Listed below are 13 crystals that contain silicon with their elastic constant C33, mean nearest-neighbour distance and elastic constant C13, as obtained from PET-MAD-S 1.6 calculations in UPET.

| crystal | structure | C33 (GPa) | mean nearest-neighbour distance (Å) | C13 (GPa) |
|---|---|---|---|---|
| TaMoSi2 | R-3m | 212 | 2.52 | 136.6 |
| YNi2Si2 | I4/mmm | 206 | 2.44 | 102.8 |
| Ti2Si3C5 | R3m | 366 | 1.91 | 97.1 |
| MoSi2 | P6_222 | 323 | 2.55 | 95.8 |
| Si5Ge2C3 | R3m | 324 | 1.99 | 91.5 |
| WSi2 | I4/mmm | 491 | 2.60 | 89.9 |
| NbWSi2Ge2 | P4mm | 410 | 2.66 | 78.4 |
| Y3SiGeF | P-4m2 | 96 | 2.61 | 59.7 |
| Si3Ge5Pb2 | I-4m2 | 91 | 2.49 | 44.7 |
| SiPbB12 | P4/mmm | 366 | 1.87 | 43.8 |
| SiPbAs2 | I-42d | 45 | 2.52 | 36.0 |
| TlSiP | R3m | 141 | 2.44 | 34.7 |
| Si6GePb | P3m1 | 158 | 2.40 | 34.5 |

Across the table, the mean nearest-neighbour distance ranges from 1.87 Å for SiPbB12 to 2.66 Å for NbWSi2Ge2. The data give no consistent trend of elastic constant C13 with mean nearest-neighbour distance. MoSi2 and SiPbAs2 have nearly the same mean nearest-neighbour distance (2.55 Å and 2.52 Å), but their elastic constant C13 differs clearly: 95.8 GPa and 36.0 GPa.